The table gives calculated values of the maximum atomic spin moments for 19 crystals of four elements. The calculations were done in Quantum ESPRESSO with LDA. Before these calculations, the crystal structures were relaxed with rev-vdW-DF2, which is another method. Unlike the other columns, the mean atomic mass was not calculated in the runs but simply worked out from the formula.

\begin{tabular}{lrrr}
\hline
crystal & structure & max. spin moment of an atom (μB) & mean atomic mass (u) \\
\hline
Sr3Co2Cl2O5 & I4/mmm & 1.3 & 44.30 \\
TiMnBr2O2 & Pmm2 & 3.9 & 49.10 \\
V2WMoS8 & P-6m2 & 0.0 & 53.18 \\
NiPdW2O8 & Immm & 1.2 & 55.07 \\
MnCrBr3Cl3 & R3 & 0.0 & 56.62 \\
CrFeBr3Cl3 & R3 & 3.6 & 56.74 \\
CrCoBr3Cl3 & R3 & 2.6 & 57.12 \\
ZrVSe2S2 & P-3m1 & 0.9 & 60.70 \\
NbCrSe2S2 & P2/m & 2.1 & 61.16 \\
VMoSe2S2 & P3m1 & 0.3 & 61.49 \\
LiAuReCl6 & R3 & 0.0 & 66.98 \\
TaVW2S8 & Imm2 & 0.0 & 71.34 \\
CuAuReCl6 & R3 & 1.6 & 73.27 \\
CrNiAs2Se6 & C2 & 2.2 & 73.44 \\
AgAuReCl6 & R3 & 1.6 & 78.19 \\
VCuTeSe & Pmm2 & 0.0 & 80.26 \\
MnCuTeSe & Pmm2 & 3.1 & 81.26 \\
FeCuTeSe & Pmm2 & 2.8 & 81.49 \\
MgTiGe2Te5 & P3m1 & 0.0 & 95.05 \\
\hline
\end{tabular}

MnCrBr3Cl3 and CrFeBr3Cl3 have nearly the same mean atomic mass (56.62 u and 56.74 u), but their maximum atomic spin moment is clearly different, 0.0 μB for MnCrBr3Cl3 and 3.6 μB for CrFeBr3Cl3. For this set of crystals, the maximum atomic spin moment does not follow the mean atomic mass in any obvious way. A mean maximum atomic spin moment of 0.2 μB is found for the 5 crystals that contain vanadium, while the other crystals have a mean of 1.9 μB.